### Calculated gap between filled and empty levels and maximum atomic spin moment of point defects in crystals that contain oxygen

The 9 point defects in crystals that contain oxygen in the table were treated with HSE06 in VASP, and their gap between filled and empty levels and maximum atomic spin moment are given as calculated. Structural relaxation preceded these calculations and used PBEsol.

| crystal | crystal structure | defect | gap between filled and empty levels (eV) | max. spin moment of an atom (μB) |
|---|---|---|---|---|
| BeO | P4_2/mnm | Be vacancy, cell of 31 atoms | 0.00 | 0.440 |
| MgZn2O3 | P3m1 | 25% Fe | 0.00 | 3.785 |
| TiO2 | I4_1/amd | K-doped, cell of 30 atoms | 0.26 | 0.706 |
| MgZn3O4 | Amm2 | Zn vacancy (site 1 of 2), cell of 31 atoms | 0.38 | 0.509 |
| YScTa2O8 | P2 | Sc-on-Ta antisite (site 2 of 2), cell of 24 atoms | 1.01 | 0.659 |
| MgZnO2 | I-42d | Mg vacancy, +0.75% biaxial strain in the (001) plane, cell of 31 atoms | 1.21 | 0.417 |
| MoO3 | P2_1/c | Rh-doped, cell of 32 atoms | 1.25 | 1.087 |
| SiO2 | I-4m2 | 20% Bi | 1.53 | 0.208 |
| ZrHfTi2O8 | Pm | Ti vacancy (site 1 of 2), cell of 23 atoms | 1.99 | 0.902 |

Between the maximum atomic spin moment and the gap between filled and empty levels of these crystals there is no clear connection.